Crystals that contain tantalum: computed Fermi velocity, volume per atom and density of states near the Fermi level

The table below lists Fermi velocity, volume per atom and density of states near the Fermi level for 12 crystals that contain tantalum, all calculated with RPBE in Quantum ESPRESSO.

```
crystal	mean Fermi velocity (×10⁵ m/s)	volume per atom (Å³)	DOS within 0.2 eV of the Fermi level (states/eV per atom)
TaC (rock salt)	9.457	11.3	0.322
TaWMo2 (P2/m)	7.239	16.6	0.419
TaW (Cmmm)	6.067	17.3	0.789
TaNbN (P3m1)	5.961	13.8	0.421
TaWN (P3m1)	5.934	13.1	0.614
TaVN (P3m1)	4.430	12.3	0.508
Ta3Hg (Cu3Au type)	3.577	18.8	1.275
TaCu2Ru (P4/mmm)	3.387	14.2	0.664
TaNbC2 (P-6m2)	3.370	11.8	0.857
TaNbP2 (P-6m2)	3.326	16.2	0.183
TaCo2Ru (P4/mmm)	3.099	13.2	1.066
TaNi2Ru (P4/mmm)	2.359	13.5	0.899
```

The largest volume per atom in the table belongs to Ta3Hg, at 18.8 Å³, and the smallest to TaC, at 11.3 Å³. Knowing the volume per atom of a crystal here tells you little about its density of states near the Fermi level. For TaWN and TaCo2Ru the volume per atom is almost equal (13.1 Å³ vs. 13.2 Å³), whereas the density of states near the Fermi level is clearly different (0.614 states/eV per atom vs. 1.066 states/eV per atom).